# Maximum atomic spin moment, mean nearest-neighbour distance and density across a set of crystals that contain oxygen

The table below lists the maximum atomic spin moment, mean nearest-neighbour distance and density of 18 crystals that contain oxygen. All values were calculated with PBEsol in SIESTA.

```
crystal            structure  max. spin moment of an atom (μB)  mean nearest-neighbour distance (Å)  density (g/cm³)
NbCrO4                  Imm2                              2.62                                 1.87            3.339
MgFeO3                   R-3                              1.72                                 1.90            4.488
LiNiO2                  R-3m                              0.76                                 1.99            4.896
LiNiO2                 Fd-3m                              0.76                                 1.99            4.904
VFeO4                   Cmmm                              1.46                                 1.87            5.167
TiNb2VO8                C2/m                              1.60                                 1.98            5.213
HfTiV2O8                  P2                              1.02                                 1.92            5.430
SrMnO3      cubic perovskite                              2.56                                 2.05            5.790
MnZnO3                I4/mcm                              2.34                                 1.90            5.975
ZnNi2O4               spinel                              0.77                                 1.94            6.024
V3WO8                   Cmmm                              1.41                                 1.92            6.345
Mn3Co3S2O4              C2/m                              2.79                                 2.05            6.350
MnFeSb2O6                 R3                              3.53                                 1.99            6.381
HfNb2VO8                Pmmm                              1.80                                 2.02            6.522
LaFe2SbO6                 R3                              3.49                                 1.99            6.817
NiO                     R-3m                              1.29                                 2.06            7.072
ZnCuO2                P4/mmm                              0.00                                 2.10            7.143
Fe2Ni2O                 Cmmm                              2.90                                 1.97            7.724
```

Among these crystals, the maximum atomic spin moment is largest for MnFeSb2O6, where it reaches 3.53 μB. It is smallest for ZnCuO2, at 0.00 μB. If we compare the maximum atomic spin moment with the density, no clear pattern appears. Knowing one of them here does not tell us much about the other. If we pick out the 4 crystals that contain manganese, their mean maximum atomic spin moment comes to 2.80 μB. The others have a mean maximum atomic spin moment of 1.54 μB.